Using GPAW 26.7.0 at the PBE level, the densities of states near the Fermi level were worked out for 7 crystals of space group I-4m2, as the table shows. The structures used here had first been relaxed with LDA. No calculation was needed for the mean atomic mass, which followed from each formula.

```
crystal,mean atomic mass (u),DOS within 0.2 eV of the Fermi level (states/eV per atom)
GaGeSbS4,56,0.2
NbWO4,57,0.2
GaGeSbSe4,83,0.3
NbGeO4,38,0.4
GaGeSbTe4,111,0.5
NbSiO4,31,0.6
Cu2IN,67,0.6
```

Where only one element changed, moving down its group, the density of states near the Fermi level went up steadily: GaGeSbS4 0.2 states/eV per atom, GaGeSbSe4 0.3 states/eV per atom, GaGeSbTe4 0.5 states/eV per atom. Knowing the mean atomic mass of a crystal here said little about its density of states near the Fermi level.